# Calculated elastic constant C12 and mean nearest-neighbour distance of crystals with the rock-salt structure

For 9 crystals with the rock-salt structure I ran PBE calculations in VASP. The table shows the resulting elastic constant C12 and mean nearest-neighbour distance.

```
crystal,C12 (GPa),mean nearest-neighbour distance (Å)
CuO,164.9,2.12
YO,56.6,2.41
PrN,69.5,2.54
ScP,36.9,2.66
HgS,60.8,2.79
NdS,17.5,2.89
ScTe,17.8,2.95
YSb,18.0,3.10
LaSb,14.9,3.27
```

As a rough trend, the entries with a higher elastic constant C12 have a smaller mean nearest-neighbour distance. One case that doesn't fit is YSb compared with NdS. The elastic constant C12 of YSb is 18.0 GPa and that of NdS is 17.5 GPa, but the mean nearest-neighbour distance of YSb (3.10 Å) is larger than the 2.89 Å of NdS. LaSb has the largest mean nearest-neighbour distance in the table at 3.27 Å, and CuO has the smallest mean nearest-neighbour distance at 2.12 Å.